This entry collects 7 films that contain aluminium. For each one I list the surface energy, band gap and electron affinity, calculated in GPAW at the PBE level.

<table>
<tr><th>crystal</th><th>crystal structure</th><th>film</th><th>surface energy (J/m²)</th><th>band gap (eV)</th><th>electron affinity (eV)</th></tr>
<tr><td>Al2O3(0001)</td><td>R-3c</td><td>8.8 Å</td><td>1.6</td><td>4.7</td><td>1.886</td></tr>
<tr><td>ScAlN2(11-20)</td><td>P3m1</td><td>6.7 Å</td><td>1.4</td><td>2.2</td><td>2.164</td></tr>
<tr><td>AlPO4(001)</td><td>P2_1</td><td>13.5 Å</td><td>0.9</td><td>4.5</td><td>3.297</td></tr>
<tr><td>Al2GaP3(100)</td><td>I-4m2</td><td>7.7 Å</td><td>0.8</td><td>1.4</td><td>4.259</td></tr>
<tr><td>AlGa2As3(11-20)</td><td>P3m1</td><td>8.1 Å</td><td>0.6</td><td>1.1</td><td>3.993</td></tr>
<tr><td>Al2SbAs(100)</td><td>P-4m2</td><td>19.1 Å</td><td>0.6</td><td>0.6</td><td>4.242</td></tr>
<tr><td>AlGaInSb3(11-20)</td><td>P3m1</td><td>9.0 Å</td><td>0.4</td><td>0.8</td><td>3.918</td></tr>
</table>

As a rough rule, a larger band gap comes with a smaller electron affinity in these crystals. Al2GaP3(100) and AlGaInSb3(11-20) do not fit the trend: band gap 1.4 eV against 0.8 eV, yet electron affinity 4.259 eV against 3.918 eV, so the electron affinity of Al2GaP3(100) is larger.